Using VASP at the PBE level, I obtained the volume per atom, effective electron mass and density of 10 crystals that contain oxygen, as listed below. I obtained the mean atomic mass from the formula of each crystal, not from the calculations.

| crystal | volume per atom (Å³) | mean atomic mass (u) | electron mass (mₑ) | density (g/cm³) |
|---|---|---|---|---|
| Na2MgSi2O6 (R-3) | 12.33 | 20.22 | 0.4 | 2.722 |
| Li8SnO6 (R-3) | 9.01 | 18.01 | 0.6 | 3.319 |
| Rb2Sn2O3 (R-3m) | 24.61 | 65.19 | 0.3 | 4.398 |
| ScGaO3 (R3c) | 11.02 | 32.54 | 0.5 | 4.902 |
| ZnSiO3 (R32) | 9.20 | 28.29 | 0.3 | 5.109 |
| LaTiAlSnO6 (F-43m) | 11.65 | 42.85 | 1.5 | 6.107 |
| Sr3Hf2O7 (I4/mmm) | 14.95 | 60.99 | 0.5 | 6.775 |
| WSnO5 (Pmm2) | 13.36 | 54.65 | 0.5 | 6.794 |
| LuGaO3 (R-3) | 11.78 | 58.54 | 0.3 | 8.248 |
| Hf2TiPb3O9 (Cm) | 13.99 | 78.03 | 1.5 | 9.264 |

In most cases, the crystal with the larger volume per atom also has the higher mean atomic mass. Not every pair follows this. For Na2MgSi2O6 the volume per atom is 12.33 Å³ and for ScGaO3 it is 11.02 Å³, so Na2MgSi2O6 has the larger volume per atom, yet the mean atomic mass of Na2MgSi2O6, 20.22 u, is lower than that of ScGaO3, 32.54 u. In this table Rb2Sn2O3 has the largest volume per atom, 24.61 Å³, and Li8SnO6 the smallest, 9.01 Å³.